# Computed maximum atomic spin moment and gap between filled and empty levels for a set of phosphorus-doped crystals that contain sulfur

Every value in the table below is a calculated one: VASP was used with HSE06 to obtain the maximum atomic spin moment and gap between filled and empty levels of 6 phosphorus-doped crystals that contain sulfur. Keep in mind that a different method, r2SCAN+D3(BJ), was used to relax the crystal structures before these calculations were done.

```
crystal   crystal structure                     defect  max. spin moment of an atom (μB)  gap between filled and empty levels (eV)
Ga3InS4                P3m1  P-doped, cell of 32 atoms                              0.22                                       0.2
In2SeS               P6_3mc  P-doped, cell of 32 atoms                              0.23                                       0.0
Sn3Se4S2              P-3m1  P-doped, cell of 36 atoms                              0.29                                       0.3
GeSnSe3S               P3m1  P-doped, cell of 24 atoms                              0.29                                       0.2
SnSeS                  P2/m  P-doped, cell of 24 atoms                              0.30                                       0.7
Sn2Se3S                P2/m  P-doped, cell of 24 atoms                              0.30                                       0.4
```

A larger maximum atomic spin moment and a larger gap between filled and empty levels tend to go together in these crystals, even if not every crystal fits the pattern. Look at P-doped In2SeS and P-doped Ga3InS4 to see that the rule is not strict: P-doped In2SeS has a larger maximum atomic spin moment (0.23 μB against 0.22 μB), but a smaller gap between filled and empty levels (0.0 eV against 0.2 eV).